Listed here are 11 crystals that contain nitrogen together with their bulk modulus, shear modulus and transverse speed of sound, each obtained from a PBE calculation in Quantum ESPRESSO.

| crystal | bulk modulus (GPa) | shear modulus (GPa) | transverse speed of sound (km/s) |
|---|---|---|---|
| Li2PbAsN (P4/mmm) | 60 | 29 | 2.2 |
| Ga3AlN4 (Pm-3m) | 222 | 153 | 4.9 |
| HfTiN2 (P4/mmm) | 267 | 171 | 4.2 |
| Al4P3N (P-43m) | 99 | 56 | 4.7 |
| ScN (zinc blende) | 140 | 45 | 3.7 |
| Sc2ZnN2F2 (F-43m) | 95 | 38 | 3.1 |
| Nb2MoCN2 (P-6m2) | 310 | 192 | 4.8 |
| Hf3NbN4 (Pm-3m) | 277 | 149 | 3.5 |
| YSc2InN4 (P4/mmm) | 175 | 116 | 4.5 |
| Ti4CN3 (Pm-3m) | 274 | 205 | 6.2 |
| ScIn2N3 (P-3m1) | 173 | 100 | 3.8 |

At 310 GPa, the bulk modulus of Nb2MoCN2 is the highest listed here. The lowest value, 60 GPa, is that of Li2PbAsN. Where the bulk modulus is higher, the shear modulus is mostly higher as well. For Hf3NbN4 (bulk modulus 277 GPa, shear modulus 149 GPa) and HfTiN2 (bulk modulus 267 GPa, shear modulus 171 GPa), the tendency fails: the higher bulk modulus belongs to Hf3NbN4, yet its shear modulus is lower.